Calculated formation energies, crystals that contain tin

Calculations with r2SCAN+rVV10 in VASP gave the formation energies of 11 crystals that contain tin, which are listed in the table. The column of mean atomic mass was derived from the chemical formula alone and was not calculated.

```
crystal                formation energy (eV/atom)  mean atomic mass (u)
Hg2Sn (antifluorite)                       0.1178                   173
SnPb (rock salt)                           0.1472                   163
SnPb (CsCl type)                           0.1241                   163
Re2Sn2Te7Se (P3m1)                         0.1207                   132
SnSe2 (Pa-3)                              -0.2199                    92
LiInSn (half-Heusler)                     -0.1469                    80
Si2Ge11Sn3 (Pm)                            0.0720                    76
Si2GeSn2 (Imm2)                            0.1406                    73
HfSnS4 (P-3m1)                            -1.2333                    71
GeSnS2 (P2_1/c)                           -0.4417                    64
Ca2TiSnO6 (R3)                            -3.0187                    34
```

The highest formation energy in the table belonged to SnPb (rock salt) (0.1472 eV/atom), the lowest to Ca2TiSnO6 (-3.0187 eV/atom). Where the mean atomic mass was higher, the formation energy was mostly higher too. Not every pair followed it. Hg2Sn had a higher mean atomic mass than Si2GeSn2 (173 u against 73 u), but a formation energy of 0.1178 eV/atom, which was lower than the 0.1406 eV/atom of Si2GeSn2.